# Crystals of space group Amm2 that contain platinum and their bulk modulus and Young's modulus

What we had here were 7 crystals of space group Amm2 that contain platinum, and for each of them we calculated the bulk modulus and Young's modulus with MACE-MPA-0, using MACE 0.3.16.

| crystal | bulk modulus (GPa) | Young's modulus (GPa) |
|---|---|---|
| CaCdPtSn | 62.39 | 66 |
| MnFePdPt5 | 224.96 | 234 |
| MnFeNi3PdPt2 | 197.50 | 232 |
| Zn3AlInPt3 | 125.77 | 76 |
| MnFeNi2PdPt3 | 198.64 | 223 |
| La2Zn3Pt3 | 76.35 | 63 |
| CuAg6Pt7 | 140.61 | 128 |

- There was a rough trend: a higher Young's modulus tended to come with a higher bulk modulus.
- One exception was CaCdPtSn against La2Zn3Pt3. CaCdPtSn had the higher Young's modulus (66 GPa against 63 GPa), yet its bulk modulus was lower, 62.39 GPa against 76.35 GPa.
- The highest Young's modulus in the table belonged to MnFePdPt5 (234 GPa), and the lowest Young's modulus belonged to La2Zn3Pt3 (63 GPa).
- Averaged over the 3 crystals that contain iron, the Young's modulus came to 230 GPa, and over the rest to 83 GPa.